**Crystals of space group P-3m1 that contain selenium: calculated density and density of states near the Fermi level**

Using PBE in VASP 6.6.1, we calculated the density and density of states near the Fermi level of 7 crystals of space group P-3m1 that contain selenium, which the table below summarizes.

```
crystal     density (g/cm³)  DOS within 0.2 eV of the Fermi level (states/eV per atom)
NiPtSe2               9.877                                                       0.67
TiWSe2                9.564                                                       0.74
CrPtSe2               9.144                                                       0.70
Nb4BPSe2              7.173                                                       0.56
Zn3Te2Se              6.530                                                       0.41
Zr2InSe3              5.962                                                       0.59
Al2GaInSe6            4.715                                                       0.42
```

Values of the density lie between 4.715 g/cm³, for Al2GaInSe6, and 9.877 g/cm³, for NiPtSe2. Where the density of states near the Fermi level is higher, the density is usually higher too. TiWSe2 departs from this trend. Its density of states near the Fermi level is higher than that of NiPtSe2 (0.74 states/eV per atom against 0.67 states/eV per atom), yet its density is lower (9.564 g/cm³ against 9.877 g/cm³).